### Computed formation energy and volume per atom of crystals that contain aluminium

Using VASP and PBE, the formation energy and volume per atom were calculated for 16 crystals that contain aluminium. The results are tabulated below. The mean atomic mass given in the table is derived from the composition alone.

```
crystal         structure  mean atomic mass (u)  formation energy (eV/atom)  volume per atom (Å³)
SrZrAl2O6            Imm2                  32.9                      −3.043                 10.63
Al2Co2Ag           I4/mmm                  55.9                      −0.205                 13.58
Cr3Al4Sn6            Ama2                  75.1                       0.135                 19.82
Sc2TiAlO6             R32                  26.1                      −3.001                 11.88
Al3RhRu2             Pmmm                  64.3                      −0.813                 13.51
Al3In2As3N8            Pm                  40.5                      −0.145                 13.38
Al3Ga3Sb2As4           Pc                  69.4                      −0.296                 25.80
Sc2Al3GaN6           P4mm                  27.1                      −1.134                  9.85
Al2GaIn3Sb4As2         Cm                  92.1                      −0.171                 30.87
NdMnAl9          P6_3/mmc                  40.2                      −0.199                 17.81
Sc6AlN7              R-3m                  28.2                      −1.782                 11.10
Al2SbAs2P            Imm2                  59.4                      −0.148                 25.94
HfAl2SnO6          P4/mmm                  44.7                      −2.451                 10.27
Hf2AlCo3         P6_3/mmc                  93.5                      −0.493                 14.16
AlCu2B2              Cmmm                  35.1                       0.185                 10.75
Al2S3                R-3c                  30.0                      −1.023                 17.52
```

The largest volume per atom in the table belongs to Al2GaIn3Sb4As2 (30.87 Å³), and the smallest to Sc2Al3GaN6 (9.85 Å³). In general, the volume per atom rises with the mean atomic mass, though not in every case. A case that does not fit is the comparison of HfAl2SnO6 (mean atomic mass 44.7 u, volume per atom 10.27 Å³) with Al2S3 (mean atomic mass 30.0 u, volume per atom 17.52 Å³), where the higher mean atomic mass is accompanied by a smaller volume per atom. Another exception concerns Hf2AlCo3 and Al2SbAs2P. Although the mean atomic mass of Hf2AlCo3 (93.5 u) is higher than that of Al2SbAs2P (59.4 u), the volume per atom of Hf2AlCo3 (14.16 Å³) is smaller than that of Al2SbAs2P (25.94 Å³). For the 3 entries that contain antimony, the volume per atom averages 27.54 Å³. The corresponding mean for the other entries is 13.40 Å³.

Calculations of this kind do not show whether all of these crystals can be made, and some of them exist only on paper.